This entry collects surface energy, work function and density of states near the Fermi level for 8 films with (11-20) faces. None of the values is measured: I calculated all of them in GPAW with PBE.

```
crystal         crystal structure    film  surface energy (J/m²)  work function (eV)  DOS within 0.2 eV of the Fermi level (states/eV per atom)
HfTaN2(11-20)               P-6m2   4.6 Å                   2.34                3.95                                                      0.721
Hf(11-20)                     hcp   4.8 Å                   1.81                3.37                                                      1.075
Al4P2S3(11-20)              P-6m2   7.5 Å                   0.83                5.53                                                      0.499
CoCuSi4(11-20)               R-3m   5.8 Å                   1.21                4.93                                                      0.518
WC(11-20)                 WC type   4.4 Å                   3.84                4.53                                                      0.769
TaNbC2(11-20)                R-3m   4.7 Å                   3.29                4.09                                                      0.598
Lu(11-20)                     hcp  10.5 Å                   1.14                3.10                                                      1.853
LiPt(11-20)               WC type   4.1 Å                   1.51                4.04                                                      0.878
```

A higher density of states near the Fermi level mostly goes with a smaller work function in this table. The tendency does not hold for WC(11-20) and HfTaN2(11-20): with 0.769 states/eV per atom the density of states near the Fermi level of WC(11-20) is higher than the 0.721 states/eV per atom of HfTaN2(11-20), while the work function of WC(11-20), 4.53 eV, is larger than that of HfTaN2(11-20), 3.95 eV.